This table holds the densities of states near the Fermi level for 7 crystals that contain titanium. None of it is measured: the numbers were computed with rVV10, using Quantum ESPRESSO. The atomic positions and cell shapes used here were obtained earlier with rev-vdW-DF2. No calculation is needed for the mean atomic mass: it follows from the chemical formula.

```
crystal          DOS within 0.2 eV of the Fermi level (states/eV per atom)  mean atomic mass (u)
TiTaTe4 (P-3m1)                                                       0.61                 123.2
TiTeSe (P-6m2)                                                        0.60                  84.8
TiPbTe3 (R3m)                                                         0.54                 127.6
TiTaSe4 (P-3m1)                                                       0.47                  90.8
TiTaS4 (P-3m1)                                                        0.37                  59.5
TiSnSe4 (P2/m)                                                        0.32                  80.4
Ti3Se5S (P3m1)                                                        0.30                  63.4
```

Of all the entries, TiTaTe4 has the highest density of states near the Fermi level, at 0.61 states/eV per atom, and Ti3Se5S has the lowest, at 0.30 states/eV per atom. Crystals with a higher density of states near the Fermi level tend to have a higher mean atomic mass as well, though this is a tendency and not a strict rule. An exception to watch for is TiTaTe4. Its density of states near the Fermi level of 0.61 states/eV per atom is above the 0.54 states/eV per atom of TiPbTe3, and still its mean atomic mass (123.2 u) is lower than that of TiPbTe3 (127.6 u). Averaged over the 3 crystals that contain tellurium, the density of states near the Fermi level is 0.58 states/eV per atom, compared with 0.36 states/eV per atom for the remaining ones.